The table lists 7 crystals with the spinel structure with their formation energy and band gap, calculated with PBEsol in CP2K 2026.2. The mean atomic mass requires no calculation beyond the formula.

| crystal | formation energy (eV/atom) | mean atomic mass (u) | band gap (eV) |
|---|---|---|---|
| Ni2AgTe4 | −0.070 | 105.1 | 0.0 |
| LiTi2Te4 | −0.804 | 87.6 | 0.0 |
| In2HgS4 | −0.542 | 79.8 | 0.4 |
| Fe2HgS4 | −0.369 | 62.9 | 0.0 |
| ZnIn2O4 | −1.537 | 51.3 | 1.1 |
| ZnGa2O4 | −1.836 | 38.4 | 2.3 |
| ZnAl2O4 | −2.687 | 26.2 | 3.8 |

With only one element changing down its group, the band gap decreases throughout: ZnAl2O4 3.8 eV, ZnGa2O4 2.3 eV, ZnIn2O4 1.1 eV. Where the band gap is larger, the mean atomic mass is mostly lower. Against the tendency, the mean atomic mass of In2HgS4 is higher than that of Fe2HgS4 (79.8 u against 62.9 u), although In2HgS4 has the larger band gap (0.4 eV against 0.0 eV). The 3 crystals that contain oxygen have a mean band gap of 2.4 eV, the others one of 0.1 eV. With PBEsol, calculated band gaps usually come out smaller than measured values.